Consider the 12 crystals that contain silicon in the table below, whose heat capacity at 300 K and volume per atom have been obtained from PET-OMAD-S calculations run in UPET. The mean atomic mass is simply obtained from the formula of each crystal, not from the calculations.

| crystal | structure | isobaric heat capacity at 300 K (J/(K·mol of atoms)) | mean atomic mass (u) | volume per atom (Å³) |
|---|---|---|---|---|
| SiPb2 | fluorite | 25.4 | 147 | 28.367 |
| TaSiC2 | P-4m2 | 16.7 | 58 | 12.173 |
| Mg8SiSn3 | Pm-3m | 23.8 | 48 | 24.369 |
| SiGe3C4 | P-43m | 15.9 | 37 | 11.481 |
| SiSnC2 | P-4m2 | 16.5 | 43 | 12.882 |
| WSi | WC type | 22.3 | 106 | 14.561 |
| Mg4SiPb | P4/mmm | 23.8 | 55 | 23.647 |
| ScNi2Si2 | I4/mmm | 22.2 | 44 | 13.555 |
| RuOs3Si4 | Im-3m | 22.7 | 98 | 12.563 |
| Ni4Si5Ge3 | P-43m | 22.7 | 49 | 13.850 |
| SrSi2 | P4_332 | 22.7 | 48 | 22.777 |
| Si7C | P-4m2 | 19.2 | 26 | 17.240 |

Of all the crystals in the table, SiPb2 has the highest heat capacity at 300 K, 25.4 J/(K·mol of atoms), and SiGe3C4 the lowest, 15.9 J/(K·mol of atoms). There is a general tendency for the heat capacity at 300 K to be higher in crystals whose volume per atom is larger, even if not every pair follows it. A case that runs against it is Si7C, whose volume per atom of 17.240 Å³ exceeds the 12.563 Å³ of RuOs3Si4, while its heat capacity at 300 K of 19.2 J/(K·mol of atoms) is lower than the value for RuOs3Si4, 22.7 J/(K·mol of atoms). For the 4 crystals that contain carbon, the heat capacity at 300 K averages 17.1 J/(K·mol of atoms), whereas the remaining crystals have a mean of 23.2 J/(K·mol of atoms).